### Table of formation energy, density and volume per atom: crystals of space group C222

The table lists the formation energy, density and volume per atom of 12 crystals of space group C222, calculated with SevenNet-l3i5+D3(BJ) in SevenNet. The mean atomic mass is not a calculated result but follows from the formula.

```
crystal,formation energy (eV/atom),density (g/cm³),volume per atom (Å³),mean atomic mass (u)
Y3AlIn4N8,-0.75,6.95,12.91,54
Y3AlGaIn3N8,-0.76,6.74,12.63,51
Y3AlGa4N8,-0.87,6.18,11.50,43
ZrHfTi2O8,-3.24,5.28,12.94,41
ZrGe3O8,-1.99,5.18,11.69,36
ZrSi3O8,-2.66,4.18,10.04,25
Si2SnO6,-2.28,3.07,16.26,30
Si2GeO6,-2.39,2.83,14.68,25
Ti2GeO6,-2.49,2.58,18.92,29
Zn2BeF6,-2.53,2.50,18.72,28
ZnBe2F6,-2.90,2.43,15.01,22
TiSi2O6,-2.84,2.34,15.79,22
```

Ti2GeO6 has the largest volume per atom in the table, 18.92 Å³, and ZrSi3O8 the smallest, 10.04 Å³. The volume per atom mostly falls as the density rises: a higher density tends to come with a smaller volume per atom. Y3AlIn4N8 goes against this: its density is higher than that of ZrSi3O8 (6.95 g/cm³ against 4.18 g/cm³), yet its volume per atom is larger (12.91 Å³ against 10.04 Å³). Y3AlIn4N8 is denser than ZrSi3O8 despite its larger volume per atom, because its atoms are heavier on average (54 u against 25 u). Averaged over the 3 crystals that contain zirconium, the volume per atom is 11.56 Å³, against 15.16 Å³ for the remainder.